Crystals that contain aluminium: minimum direct gaps

I ran PBE0@PBE calculations in GPAW 26.7.0 for 11 crystals that contain aluminium, and the table collects the resulting minimum direct gaps. For the structures themselves, a relaxation with PBEsol was done first, and these calculations start from it. The mean atomic mass in the table is not a calculated result. It follows directly from the formula.

```
crystal             minimum direct gap (eV)  mean atomic mass (u)
Al2InSb2As (I-4m2)                    1.605                 81.20
Al2Ga3Sb3P2 (Cm)                      1.670                 69.04
Al2In2As3P (Cm)                       2.242                 67.42
AlInP2 (P3m1)                         3.059                 50.94
Sr2TaAlO6 (P4/mmm)                    4.218                 47.92
AlIn3O6 (Cm)                          3.482                 46.74
Al2AsP (P3m1)                         3.361                 39.96
Y3AlO6 (Cm)                           6.373                 38.97
AlAsO4 (I-4)                          7.163                 27.65
Al4N3F3 (C2)                          5.372                 20.69
LiAlO2 (P4_12_12)                     7.205                 16.48
```

Of all the entries, LiAlO2 comes out with the largest minimum direct gap (7.205 eV) and Al2InSb2As with the smallest (1.605 eV). Crystals with a larger minimum direct gap tend to have a lower mean atomic mass, though this is a tendency rather than a strict rule. Sr2TaAlO6 goes against this. Its minimum direct gap is larger than that of Al2AsP (4.218 eV against 3.361 eV), yet its mean atomic mass is higher (47.92 u against 39.96 u). The mean minimum direct gap is 5.688 eV for the 5 crystals that contain oxygen and 2.885 eV for all the others.

One caveat: whether all of these crystals can be made is not something this kind of calculation answers, and some exist only on paper.